### Mean nearest-neighbour distance, electron affinity, ionisation energy and surface energy in films with (10-10) faces that contain sulfur from calculations

For 13 films with (10-10) faces that contain sulfur, the mean nearest-neighbour distance, electron affinity, ionisation energy and surface energy were calculated with PBEsol. The calculations were done in VASP. The table shows the results.

```
crystal               crystal structure    film  mean nearest-neighbour distance (Å)  electron affinity (eV)  ionisation energy (eV)  surface energy (J/m²)
Sr4Se3S(10-10)                     R-3m   6.3 Å                                2.890                   3.184                    4.26                   0.95
MgS(10-10)                     wurtzite  13.9 Å                                2.401                   3.244                    6.41                   0.60
Mg3Se2S(10-10)                    P-3m1  13.1 Å                                2.537                   3.668                    4.37                   1.11
ZnS(10-10)                     wurtzite  16.4 Å                                2.287                   3.747                    5.96                   0.48
Cd3Se2S(10-10)                    P-3m1   6.8 Å                                2.532                   3.868                    4.31                   0.59
Cd2SeS(10-10)                    P6_3mc   3.7 Å                                2.476                   3.981                    5.63                   0.30
MgZn3Cd2S6(10-10)                  P31m  17.6 Å                                2.346                   4.035                    6.11                   0.38
Pb6SeS5(10-10)                    P-3m1   7.3 Å                                2.719                   4.202                    5.11                   0.43
Cd3Hg3TeSe2S3(10-10)               P31m   6.4 Å                                2.516                   4.235                    5.72                   0.25
GaInS3(10-10)                       R32   3.7 Å                                2.359                   4.407                    6.29                   0.13
MgPb3S4(10-10)                     R-3m   5.8 Å                                2.586                   4.619                    4.65                   0.52
HgS(10-10)                       P6_3mc   7.2 Å                                2.395                   4.704                    5.05                   0.31
CdHgS2(10-10)                    P6_3mc  10.8 Å                                2.465                   4.965                    5.62                   0.37
```

Of all crystals in the table, Sr4Se3S(10-10) has the largest mean nearest-neighbour distance, at 2.890 Å. ZnS(10-10) has the smallest mean nearest-neighbour distance, at 2.287 Å. In most cases, a larger mean nearest-neighbour distance goes with a lower ionisation energy. The trend does not hold for Cd3Hg3TeSe2S3(10-10) and HgS(10-10). Cd3Hg3TeSe2S3(10-10) has a mean nearest-neighbour distance of 2.516 Å, while HgS(10-10) has 2.395 Å. However, Cd3Hg3TeSe2S3(10-10) has an ionisation energy of 5.72 eV, which is higher than the 5.05 eV of HgS(10-10). Mg3Se2S(10-10) has a mean nearest-neighbour distance of 2.537 Å, and Cd3Hg3TeSe2S3(10-10) has 2.516 Å. These are nearly the same. Their values of ionisation energy, 4.37 eV and 5.72 eV, are clearly different.